Computed distance to the site's neighbours and change in volume per atom for a set of point defects in crystals that contain germanium

The table lists the distance to the site's neighbours and change in volume per atom of 18 point defects in crystals that contain germanium, calculated with PBE in the unnamed plane-wave code.

| crystal | crystal structure | defect | mean distance to neighbours (Å) | change in volume (%) |
|---|---|---|---|---|
| GePb3TeSe3 | Cm | 16.7% Cl | 3.210 | 0.66 |
| YAuGe | P6_3mc | Hf-doped, cell of 24 atoms | 3.194 | -1.54 |
| Ti2Si3Ge | C2 | Hf-doped, cell of 36 atoms | 2.767 | 1.21 |
| SiGe5Sn2 | R3m | 12.5% Bi | 2.761 | 1.43 |
| HfTi3Si3Ge | Pm | Zr-doped, cell of 32 atoms | 2.755 | 1.11 |
| SiGe6 | R-3m | Sb-doped, cell of 42 atoms | 2.674 | 1.95 |
| Zn2Cd2SiGeS8 | C2/m | Sb-doped, cell of 56 atoms | 2.646 | 1.22 |
| Si2GeSn | P-4m2 | 25% Al | 2.618 | 1.99 |
| Si2GeSnC2 | P3m1 | 25% Bi | 2.591 | 4.45 |
| Ge | diamond | 3.12% As | 2.551 | 1.16 |
| Ti4Co7Ge6 | Im-3m | 7.14% Au | 2.543 | 2.29 |
| SiGe | P-6m2 | Ga-doped, cell of 72 atoms | 2.424 | 0.15 |
| Pd4Pt2Si2Ge | Amm2 | Ni-doped, cell of 36 atoms | 2.405 | -1.43 |
| GeSnO4 | Cmmm | Bi-doped, cell of 24 atoms | 2.189 | 6.90 |
| Si3Ge3N8 | Pm | Sb-doped, cell of 28 atoms | 2.032 | 3.96 |
| GeC | wurtzite | Co-doped, cell of 48 atoms | 1.929 | -0.45 |
| Ge3C | P2/m | 25% P | 1.837 | 6.32 |
| ZrSi2Ge2SnN8 | Pm | B-doped, cell of 42 atoms | 1.637 | -2.48 |

GePb3TeSe3 with 16.7% Cl has the largest distance to the site's neighbours in the table, at 3.210 Å, while B-doped ZrSi2Ge2SnN8 has the smallest, at 1.637 Å. In this table there is no clear relation between the change in volume per atom and the distance to the site's neighbours. Among the 3 crystals that contain carbon, the distance to the site's neighbours averages 2.119 Å. Among the remaining crystals it averages 2.560 Å.